**Densities of crystals that contain tungsten**

In this section we compare 9 crystals that contain tungsten. With PW91 in SIESTA, we calculate their densities, which the table lists. We do not calculate the mean atomic mass. We take it from the formula of each crystal.

| crystal | structure | mean atomic mass (u) | density (g/cm³) |
|---|---|---|---|
| WO3 | P6/mmm | 57.96 | 6.291 |
| TiIrW2O8 | Cmm2 | 61.31 | 9.099 |
| IrRuW2O8 | Cmm2 | 65.75 | 9.734 |
| Al5CoW2 | P4/mmm | 70.19 | 7.909 |
| Ta2NbWS8 | P2/m | 74.59 | 6.464 |
| NiW | P4/mmm | 121.27 | 14.980 |
| HfAlW | P-6m2 | 129.77 | 12.036 |
| TaAlW | P-6m2 | 130.59 | 12.735 |
| Ta7W | P2/m | 181.31 | 16.753 |

Of all the crystals here, Ta7W shows the highest density, at 16.753 g/cm³, while WO3 shows the lowest density, at 6.291 g/cm³. The mean atomic mass and the density mostly rise together: a higher mean atomic mass usually comes with a higher density. Ta2NbWS8 does not follow this trend. Its mean atomic mass is higher than that of TiIrW2O8 (74.59 u against 61.31 u), but its density is lower (6.464 g/cm³ against 9.099 g/cm³). The volume per atom explains the result. It is 19.162 Å³ for Ta2NbWS8 and 11.189 Å³ for TiIrW2O8. Density is mean atomic mass divided by this volume, so the roomier structure of Ta2NbWS8 makes it the less dense crystal despite its heavier atoms. The mean density is 8.375 g/cm³ for the 3 crystals that contain oxygen, compared with 11.813 g/cm³ for the rest of the table.

Because PW91 usually overestimates volumes slightly, the densities here are likely slightly too low. Some of these crystals exist only on paper, and calculations like these do not reveal whether all of them can be made.